## Fermi velocity and formation energy across a set of crystals of space group C2/m

We calculated the Fermi velocity and formation energy of 7 crystals of space group C2/m with PBE, running the calculations in the unnamed plane-wave code. The table gathers the results.

```
crystal,mean Fermi velocity (×10⁵ m/s),formation energy (eV/atom)
CoNi2Pd,2.6,0.0522
CoCu,3.1,0.1333
Ta2H,5.4,-0.0885
AgHgPd2,5.8,-0.0770
GaInP2,6.5,0.0029
AlSn,9.6,0.1507
GaAlSb2,9.7,0.0307
```

It is worth checking whether formation energy and Fermi velocity are related. In this table they show no clear connection. The highest formation energy belongs to AlSn (0.1507 eV/atom), the lowest to Ta2H (−0.0885 eV/atom).